### Crystals of space group P3m1 that contain iridium and their basal-plane product of resistivity and mean free path and elastic constant C11

The table below lists the basal-plane product of resistivity and mean free path and elastic constant C11 of 12 crystals of space group P3m1 that contain iridium, all calculated with r2SCAN in the unnamed code.

```
crystal   basal-plane product of resistivity and mean free path (×10⁻¹⁶ Ω m²)  C11 (GPa)
AlCuIr2                                                                  8.87        433
CuAgRhIr                                                                 6.91        363
CuAgIrRu                                                                 5.89        404
Pt2RhIr                                                                  4.46        480
Cu2RhIr                                                                  6.86        416
AlCuAgIr                                                                 8.69        277
AgRhIr2                                                                  5.26        486
Ag2RhIr                                                                  6.67        330
CuPtIrRu                                                                 5.26        490
Al2RhIr                                                                  6.09        308
Al3CuIr                                                                 13.95        251
AlCuIr                                                                   9.86        335
```

As a rule, though not a strict one, the crystals with a larger basal-plane product of resistivity and mean free path are those with a lower elastic constant C11. One exception is AlCuIr2 compared with Al2RhIr. Although the basal-plane product of resistivity and mean free path of AlCuIr2 is larger, at 8.87 ×10⁻¹⁶ Ω m² against 6.09 ×10⁻¹⁶ Ω m², its elastic constant C11 of 433 GPa is higher than the 308 GPa of Al2RhIr. Among the crystals, 5 contain aluminium. Their mean basal-plane product of resistivity and mean free path is 9.49 ×10⁻¹⁶ Ω m², whereas that of the others is 5.90 ×10⁻¹⁶ Ω m². The basal-plane product of resistivity and mean free path spans from 4.46 ×10⁻¹⁶ Ω m² for Pt2RhIr up to 13.95 ×10⁻¹⁶ Ω m² for Al3CuIr.